### Ionisation energy, band gap and electron affinity across films that contain zinc

The table below lists the ionisation energy, band gap and electron affinity of 15 films that contain zinc, calculated with HSE06@PBE in GPAW. The structures were not relaxed with the method used for these calculations. They come from an earlier relaxation with PBE.

| crystal | crystal structure | film | ionisation energy (eV) | band gap (eV) | electron affinity (eV) |
|---|---|---|---|---|---|
| ZnGeP2(110) | I-42d | 7.8 Å | 5.79 | 1.373 | 4.42 |
| ZnWO4(001) | P2/c | 7.5 Å | 8.80 | 4.556 | 4.25 |
| MgZn2O3(010) | Imm2 | 9.8 Å | 7.63 | 3.389 | 4.24 |
| MgZn2CdO4(010) | Cm | 5.1 Å | 7.13 | 3.028 | 4.10 |
| MgZnF4(100) | P-42_1m | 4.7 Å | 10.86 | 7.090 | 3.77 |
| Zn3CdS4(11-20) | – | 8 Å, S at the surface | 6.96 | 3.306 | 3.65 |
| ZnCd2Te3(100) | I-4m2 | 9.1 Å | 5.71 | 2.092 | 3.61 |
| Zn2CdTe3(11-20) | P3m1 | 8.9 Å | 5.75 | 2.291 | 3.46 |
| CdZnS2(11-20) | R3m | 4.0 Å | 6.86 | 3.399 | 3.46 |
| Zn3HgS4(010) | Cm | 3.9 Å | 6.98 | 3.553 | 3.43 |
| Zn2TeS(11-20) | R3m | 8.2 Å | 6.05 | 2.619 | 3.43 |
| Zn2TeSe(11-20) | P3m1 | 6.3 Å | 6.19 | 2.842 | 3.35 |
| ZnS(110) | zinc blende | 5.8 Å | 6.87 | 3.528 | 3.35 |
| Mg2ZnO3(010) | C2/m | 13.6 Å | 6.53 | 3.220 | 3.31 |
| Mg2Zn3SnSe3S3(10-10) | P31m | 12.1 Å | 5.41 | 2.163 | 3.25 |

The ionisation energy ranges from 5.41 eV for Mg2Zn3SnSe3S3(10-10) to 10.86 eV for MgZnF4(100). On the whole, the larger the band gap, the higher the ionisation energy.

The trend has exceptions. CdZnS2(11-20) has a larger band gap than MgZn2CdO4(010) (3.399 eV against 3.028 eV), yet its ionisation energy, 6.86 eV, is lower than that of MgZn2CdO4(010), 7.13 eV. For the other crystals the mean ionisation energy is 7.26 eV, whereas the 4 crystals that contain tellurium average 5.92 eV.